What follows is a table of 9 crystals of space group P3m1 together with their maximum zone-centre phonon frequency without LO shift, minimum optical phonon frequency and density, each value calculated with PET-MAD-S 1.6 in UPET.

```
crystal,"max. phonon at Γ, no LO shift (cm⁻¹)",min. optical phonon at Γ (cm⁻¹),density (g/cm³)
Al6SbAs3N2,726,45,3.87
ScAl5N6,844,84,3.31
In4Sb2AsP,302,32,5.44
Sc3AlIn2N6,732,58,4.67
MgHgTeSe,283,26,5.68
YAlIn2N4,801,60,5.58
AlIn2Sb2As,346,33,5.18
YSc4BN6,1181,-353,3.68
InAuPd2Sn,203,56,10.99
```

The highest density in this set belongs to InAuPd2Sn (10.99 g/cm³), and the lowest density belongs to ScAl5N6 (3.31 g/cm³). Comparing the columns shows that a lower density mostly accompanies a higher maximum zone-centre phonon frequency without LO shift, even if the pattern has exceptions. A counterexample appears with YAlIn2N4 and Al6SbAs3N2: with 801 cm⁻¹ against 726 cm⁻¹, YAlIn2N4 has the higher maximum zone-centre phonon frequency without LO shift, and still its density is higher, at 5.58 g/cm³ compared with 3.87 g/cm³. A mean density of 4.22 g/cm³ is found for the 5 crystals that contain nitrogen, and one of 6.82 g/cm³ for the remaining crystals. In the phonon table, a negative frequency stands for an imaginary one, which means that the structure is not stable in this form. Calculations of this kind do not show whether all of these crystals can be made, and some of them exist only on paper.